Here I collect 8 crystals that contain titanium together with their volume per atom and net spin moment per atom. All values come from my own PBE calculations in VASP.

| crystal | structure | volume per atom (Å³) | net moment per atom (μB) |
|---|---|---|---|
| ZrTi2NbO8 | C222 | 12.9 | 0.053 |
| Ti2MnC2 | P4/mbm | 9.5 | 0.000 |
| Y3TiO6 | Cm | 14.1 | 0.094 |
| TiCoCuPd | P4mm | 13.4 | 0.037 |
| NaLiTi4O8 | F-43m | 11.3 | 0.025 |
| ZrTiFe4 | P-3m1 | 13.7 | 0.961 |
| TiRuO4 | Cmmm | 10.8 | 0.224 |
| Zr3Ti2NiSb3 | P6_3/mcm | 19.6 | 0.000 |

At one end of the range in volume per atom stands Zr3Ti2NiSb3 with 19.6 Å³, at the other Ti2MnC2 with 9.5 Å³. Knowing the net spin moment per atom of a crystal in this table tells us little about its volume per atom. The mean volume per atom is 15.4 Å³ for the 3 crystals that contain zirconium and 11.8 Å³ for all others.